### Calculated values: lattice parameter a and c-axis Drude plasma energy of crystals of the CdI2 type

Calculations with PBEsol in SIESTA supplied the lattice parameter a and c-axis Drude plasma energy of the 8 crystals of the CdI2 type shown in the table.

| crystal | a (Å) | c-axis Drude plasma energy (eV) |
|---|---|---|
| NiTe2 | 3.851 | 5.02 |
| PtTe2 | 4.063 | 4.51 |
| Li2F | 2.867 | 1.34 |
| Ag2F | 2.973 | 2.61 |
| Na2F | 3.388 | 0.81 |
| PdTe2 | 4.064 | 5.48 |
| Ta2C | 3.092 | 3.79 |
| AsTe2 | 4.215 | 10.28 |

The c-axis Drude plasma energy is highest for AsTe2, with 10.28 eV, and lowest for Na2F, with 0.81 eV. On the whole, the lattice parameter a increases with the c-axis Drude plasma energy, though the trend admits exceptions.

Take Ag2F and Na2F. The c-axis Drude plasma energy of Ag2F is higher, 2.61 eV against 0.81 eV, but its lattice parameter a, 2.973 Å, is smaller than that of Na2F, 3.388 Å. The 3 crystals that contain fluorine have a mean c-axis Drude plasma energy of 1.59 eV. For the others, the mean is 5.82 eV.